Using Quantum ESPRESSO at the PBE+D3(BJ) level, we calculated the defect formation energy and maximum gap near the Fermi level of 7 point defects in crystals that contain phosphorus. The results are tabulated below.

| crystal | crystal structure | defect | defect formation energy (eV) | max. gap near the Fermi level (eV) |
|---|---|---|---|---|
| PI3 | R-3 | F interstitial, cell of 33 atoms | -1.95 | 1.4 |
| AlB5P3N3 | Cm | N-on-P antisite (site 2 of 3), cell of 36 atoms | -0.81 | 0.9 |
| AlBPN | P-6m2 | B-on-P antisite, +1.5% biaxial strain in the (0001) plane, cell of 48 atoms | 2.34 | 0.4 |
| AlB3P2N2 | Cm | B vacancy (site 1 of 3), cell of 31 atoms | 2.67 | 0.8 |
| SbPO4 | P2_1/m | O vacancy (site 3 of 3), cell of 23 atoms | 3.93 | 3.2 |
| AlPS4 | P222 | P vacancy (site 1 of 2), cell of 23 atoms | 4.02 | 1.7 |
| GaBPN | P-6m2 | P vacancy, cell of 35 atoms | 6.37 | 0.2 |

At 6.37 eV, the defect formation energy of the P vacancy in GaBPN is the highest in the set. At the other end, the F interstitial in PI3 has a defect formation energy of -1.95 eV. The defect formation energy does not appear to follow the maximum gap near the Fermi level in any consistent way here.

Only neutral defects are considered, and atoms added or removed are exchanged with the pure elements.